Below are the elastic constant C44, mean nearest-neighbour distance and density of states near the Fermi level of 14 crystals of two elements. All values were calculated with LDA using CP2K 2026.2.

```
crystal    structure  C44 (GPa)  mean nearest-neighbour distance (Å)  DOS within 0.2 eV of the Fermi level (states/eV per atom)
VC         rock salt      212.0                                2.045                                                      0.527
ZrC        rock salt      162.6                                2.317                                                      0.151
VB         rock salt      116.0                                2.104                                                      0.259
Si7C           P-43m       93.5                                2.105                                                      0.043
InNi       CsCl type       72.8                                2.662                                                      0.439
Cr3Ge2         P-6m2       58.8                                2.293                                                      0.671
CaAl2    cubic Laves       46.4                                2.932                                                      0.447
GeSn     zinc blende       45.8                                2.606                                                      0.020
CoGe2       fluorite       42.0                                2.398                                                      0.437
Sb2Se3          R-3m       36.4                                2.824                                                      0.323
ZrS        rock salt       35.9                                2.560                                                      0.594
ZrTe2      CdI2 type       19.7                                2.864                                                      0.316
CdTe       rock salt       17.1                                2.986                                                      0.458
YSe        rock salt       16.5                                2.817                                                      0.459
```

The highest elastic constant C44 in the table belongs to VC (212.0 GPa), the lowest to YSe (16.5 GPa). In most cases, the crystals whose elastic constant C44 is higher have a smaller mean nearest-neighbour distance. CaAl2 and ZrS go against this tendency. The elastic constant C44 of CaAl2 is higher (46.4 GPa against 35.9 GPa), but its mean nearest-neighbour distance is larger (2.932 Å against 2.560 Å).